For 7 crystals of space group P6/mmm that contain germanium we calculated the density and volume per atom with PBE in the unnamed code, and the results are gathered in the table below.

```
crystal   density (g/cm³)  volume per atom (Å³)
In2Ge                 6.7                  25.0
LuSi2Ge3              3.7                  33.8
Ga2GeSe2              3.9                  31.5
ZrHf2Ge3              5.7                  32.4
W4Ge                 11.0                  24.5
TaW2Ge3              12.1                  17.6
PtGe                 12.8                  17.4
```

Looking at the density, the values span from 3.7 g/cm³ for LuSi2Ge3 to 12.8 g/cm³ for PtGe. As a rule of thumb for this table, a higher density goes along with a smaller volume per atom, though not in every case.

The tendency does not hold for ZrHf2Ge3 and Ga2GeSe2. Although the density of ZrHf2Ge3 is higher (5.7 g/cm³ against 3.9 g/cm³), its volume per atom is larger than that of Ga2GeSe2 (32.4 Å³ against 31.5 Å³). Because density is the mean atomic mass over the volume per atom, the heavier atoms of ZrHf2Ge3 (111.0 u on average, against 74.0 u for Ga2GeSe2) account for its higher density, even though each of its atoms has more room than in Ga2GeSe2.